## Calculated density of states near the Fermi level and substitution energy of gold-doped crystals

The density of states near the Fermi level and substitution energy of 7 gold-doped crystals are given in the table below. None of these values is measured: each was calculated with r2SCAN in VASP.

\begin{tabular}{lrrrr}
\hline
crystal & crystal structure & defect & DOS within 0.4 eV of the Fermi level (states/eV per atom) & substitution energy (eV) \\
\hline
PtSb2 & Pa-3 & Au-doped, cell of 24 atoms & 0.22 & 1.5 \\
Pd2Si & Pnma & Au-doped, cell of 24 atoms & 0.17 & 1.4 \\
AlPd & CsCl type & Au-doped, cell of 32 atoms & 0.32 & 1.1 \\
TiPt3 & P6\_3/mmc & Au-doped, cell of 32 atoms & 0.52 & 1.0 \\
Pt3Ru2 & R-3m & Au-doped, cell of 35 atoms & 1.00 & 0.3 \\
Al & I4/mmm & Au-doped, cell of 36 atoms & 0.35 & -0.5 \\
Zr2Ag & I4/mmm & Au-doped, cell of 27 atoms & 0.65 & -1.1 \\
\hline
\end{tabular}

The density of states near the Fermi level is highest for Au-doped Pt3Ru2, at 1.00 states/eV per atom, and lowest for Au-doped Pd2Si, at 0.17 states/eV per atom. In most cases a higher density of states near the Fermi level goes with a lower substitution energy. Au-doped PtSb2 and Au-doped Pd2Si are a case where the tendency fails, since Au-doped PtSb2 has the higher density of states near the Fermi level (0.22 states/eV per atom compared with 0.17 states/eV per atom) but a substitution energy that is higher (1.5 eV compared with 1.4 eV). The defect energies are for neutral defects, with atoms exchanged with the pure elements.